For 12 crystals that contain sulfur we have calculated the minimum direct gap, formation energy, density and mean nearest-neighbour distance with r2SCAN, and the runs were done in VASP 6.6.1. The results are tabulated below.

| crystal | structure | minimum direct gap (eV) | formation energy (eV/atom) | density (g/cm³) | mean nearest-neighbour distance (Å) |
|---|---|---|---|---|---|
| Pb6Te2SeS3 | C2/m | 0.8 | -0.60 | 7.807 | 3.0347 |
| Pb4TeSeS2 | Pmmm | 0.4 | -0.58 | 7.720 | 3.0569 |
| RhSbS | P2_13 | 1.4 | -0.69 | 7.638 | 2.4811 |
| Hf2As2S | P-3m1 | 1.3 | -0.94 | 7.547 | 2.6133 |
| Cd4Hg2Se3S3 | P3m1 | 0.4 | -0.58 | 5.970 | 2.5860 |
| Ge2Sn6Te2Se5S | Pm | 1.1 | -0.32 | 5.606 | 2.6952 |
| HfSn3S8 | R-3m | 1.2 | -0.78 | 4.643 | 2.5668 |
| ZnAlSbS | R3m | 0.2 | -0.54 | 4.135 | 2.4233 |
| CaCo2S4 | spinel | 1.3 | -0.82 | 3.682 | 2.3565 |
| Mg3HgS4 | P3m1 | 1.7 | -1.29 | 3.556 | 2.4646 |
| Al2TeS2 | I4_1md | 3.3 | -1.04 | 3.178 | 2.3361 |
| Mg5ZnS6 | Cmmm | 2.1 | -1.51 | 3.033 | 2.5708 |

There is a general tendency in the table for a higher formation energy to go with a smaller minimum direct gap, although it does not hold for every pair. Compare Ge2Sn6Te2Se5S and Pb4TeSeS2. Although Ge2Sn6Te2Se5S has the higher formation energy (-0.32 eV/atom, with -0.58 eV/atom for Pb4TeSeS2), its minimum direct gap is larger, at 1.1 eV against 0.4 eV. Formation energy runs from -1.51 eV/atom for Mg5ZnS6 up to -0.32 eV/atom for Ge2Sn6Te2Se5S.